The table below lists the band gaps of 8 crystals of space group Imm2, as I calculated them with LAK in VASP. I had relaxed the crystal structures with PBE before these calculations. The column with the mean atomic mass is taken from the formula, not from the calculations.

<table>
<tr><th>crystal</th><th>mean atomic mass (u)</th><th>band gap (eV)</th></tr>
<tr><td>In5Sb4As</td><td>113.6</td><td>0.000</td></tr>
<tr><td>LiAg3</td><td>82.6</td><td>0.000</td></tr>
<tr><td>Ga2InAs3</td><td>79.8</td><td>0.657</td></tr>
<tr><td>WMoN2</td><td>77.0</td><td>0.000</td></tr>
<tr><td>ZrWN2</td><td>75.8</td><td>0.000</td></tr>
<tr><td>Ga2InP3</td><td>57.9</td><td>2.035</td></tr>
<tr><td>Ga2InN3</td><td>49.4</td><td>1.263</td></tr>
<tr><td>Al4GaIn2P7</td><td>44.6</td><td>2.069</td></tr>
</table>

One element changes down its group in Ga2InN3 1.263 eV, Ga2InP3 2.035 eV, Ga2InAs3 0.657 eV, and the band gap follows no single direction. I find that a larger band gap usually goes with a lower mean atomic mass here. I note Ga2InAs3 and ZrWN2 as one departure from the rule. The band gap of Ga2InAs3 (0.657 eV) is larger than that of ZrWN2 (0.000 eV), and still its mean atomic mass, 79.8 u, is higher than 75.8 u. For the crystals that contain gallium, 4 in all, the band gap averages 1.506 eV, while the others average 0.000 eV.